Here are 8 crystals of space group Cmmm. Their band gaps were calculated with PBEsol in SIESTA. Relaxation was done separately, with r2SCAN. The mean atomic mass needs no calculation, just the formula.

```
crystal     mean atomic mass (u)  band gap (eV)
ScNbO4                        34            2.0
ZrNb2Pb3O9                    70            0.0
TaNbO5                        51            1.1
YNbO4                         41            2.2
CdSn2Pb3S6                    97            0.0
Hf3SnO8                       65            2.0
LaNbO4                        49            1.9
W2SiGe                       117            0.0
```

In the series ScNbO4 2.0 eV, YNbO4 2.2 eV, LaNbO4 1.9 eV, the band gap neither rises nor falls all the way. Where the mean atomic mass is higher, the band gap is mostly smaller. One exception is Hf3SnO8. Its mean atomic mass is higher than that of LaNbO4 (65 u vs 49 u), but its band gap is larger (2.0 eV vs 1.9 eV). With PBEsol, calculated band gaps tend to come out below the measured values.